Films that contain nitrogen: calculated surface energy, minimum direct gap, ionisation energy and electron affinity

For 8 films that contain nitrogen we collect here the surface energy, minimum direct gap, ionisation energy and electron affinity, obtained from calculations with PBEsol in the unnamed plane-wave code.

| crystal | crystal structure | film | surface energy (J/m²) | minimum direct gap (eV) | ionisation energy (eV) | electron affinity (eV) |
|---|---|---|---|---|---|---|
| AlGa2N3(100) | Imm2 | 9.5 Å | 2.1 | 2.072 | 5.82 | 3.87 |
| ScN(110) | zinc blende | 6.8 Å | 1.7 | 1.800 | 3.66 | 2.06 |
| AcN(10-10) | wurtzite | 3.7 Å | 0.7 | 0.625 | 2.03 | 1.80 |
| Li4HN(110) | I4_1/a | 6.8 Å | 0.9 | 1.877 | 3.40 | 1.58 |
| Si2N2O(010) | Cmc2_1 | 5.5 Å | 2.2 | 2.798 | 6.41 | 3.76 |
| GaN(10-10) | wurtzite | 8.3 Å | 1.8 | 1.640 | 5.75 | 4.11 |
| ScAl2InN4(11-20) | P3m1 | 8.3 Å | 1.5 | 1.436 | 4.82 | 3.39 |
| Hf2CN4(11-20) | P-3m1 | 3.5 Å | 1.2 | 1.593 | 4.87 | 3.30 |

The ionisation energy spans a range from 2.03 eV for AcN(10-10) to 6.41 eV for Si2N2O(010). On the whole, the surface energy is higher in crystals whose ionisation energy is higher, although not in every case. The tendency breaks down for Hf2CN4(11-20) and ScN(110): Hf2CN4(11-20) has the higher ionisation energy of the two (4.87 eV against 3.66 eV), yet its surface energy (1.2 J/m²) is lower than that of ScN(110) (1.7 J/m²).